Electron affinity and minimum direct gap for sheets that contain molybdenum

The electron affinity and minimum direct gap of 6 sheets that contain molybdenum in this table come from PBE calculations in GPAW. All geometries come from an earlier relaxation with rev-vdW-DF2.

```json
[
  {"crystal": "WMoO6", "form": "2 layers", "electron affinity (eV)": 7.0, "minimum direct gap (eV)": 2.1},
  {"crystal": "MoO3", "form": "single layer", "electron affinity (eV)": 6.8, "minimum direct gap (eV)": 2.5},
  {"crystal": "MoS2", "form": "2 layers", "electron affinity (eV)": 4.2, "minimum direct gap (eV)": 1.7},
  {"crystal": "MoTe2", "form": "4 layers", "electron affinity (eV)": 3.9, "minimum direct gap (eV)": 1.0},
  {"crystal": "MoSe2", "form": "single layer", "electron affinity (eV)": 3.8, "minimum direct gap (eV)": 1.5},
  {"crystal": "WMoTe4", "form": "single layer", "electron affinity (eV)": 3.7, "minimum direct gap (eV)": 1.1}
]
```

The minimum direct gap and the electron affinity tend to rise together: a larger minimum direct gap mostly comes with a larger electron affinity. MoO3 does not fit this trend. Its minimum direct gap is larger than that of WMoO6 (2.5 eV against 2.1 eV), yet its electron affinity is smaller (6.8 eV against 7.0 eV). WMoO6 has the largest electron affinity in the table, 7.0 eV, and WMoTe4 the smallest, 3.7 eV.